Calculated gap between filled and empty levels and substitution energy are given for 6 arsenic-doped crystals that contain nitrogen. The calculations were done with PBE in Quantum ESPRESSO.

```
crystal  crystal structure                      defect  gap between filled and empty levels (eV)  substitution energy (eV)
InN            zinc blende  As-doped, cell of 32 atoms                                     0.000                     0.695
InAlN2                  Cm  As-doped, cell of 32 atoms                                     0.000                     2.643
Ga3AlN4               P3m1  As-doped, cell of 32 atoms                                     0.677                     3.449
GaAlN2                  Cm  As-doped, cell of 36 atoms                                     1.783                     4.001
GaN               wurtzite  As-doped, cell of 36 atoms                                     1.050                     2.852
Al5GaN6               P31m  As-doped, cell of 36 atoms                                     2.304                     4.616
```

At the top of the range in substitution energy stands As-doped Al5GaN6, with 4.616 eV. At the bottom stands As-doped InN, with 0.695 eV. A tendency is seen between substitution energy and gap between filled and empty levels. Where the substitution energy is higher, the gap between filled and empty levels is mostly larger too. As-doped Ga3AlN4 is an exception. Its substitution energy is higher than that of As-doped GaN (3.449 eV against 2.852 eV). Yet its gap between filled and empty levels, 0.677 eV, is smaller than that of As-doped GaN, 1.050 eV.